For 11 crystals that contain hafnium, the minimum direct gaps were calculated with VASP at the PBE+U level. The results are given in the table. Prior to these calculations, the structures were relaxed with PBEsol. The mean atomic mass was determined from the formula of each crystal, not from the calculations.

```
crystal             minimum direct gap (eV)  mean atomic mass (u)
Hf2GePbO6 (P4/mmm)                    1.933                    73
HfSnS4 (P2_1/m)                       0.610                    71
BaSrHf2O6 (Amm2)                      3.945                    68
BaNaHfBiO6 (F-43m)                    1.493                    64
HfGe3O8 (Cm)                          2.290                    44
BaSrHf2O6 (P4/mmm)                    3.939                    68
ZrHfTi2O8 (Pmm2)                      2.896                    41
ZrHfS4 (P2_1/m)                       1.059                    66
HfTi3O8 (Cm)                          3.393                    38
Zr3HfO8 (Pm-3m)                       3.432                    48
HfO2 (P4_2/nmc)                       4.741                    70
```

The mean atomic mass and the minimum direct gap appear to be unrelated within this set. A pair with closely matching mean atomic masses is formed by HfSnS4 (71 u) and HfO2 (70 u). Their minimum direct gaps are nevertheless clearly apart, at 0.610 eV and 4.741 eV.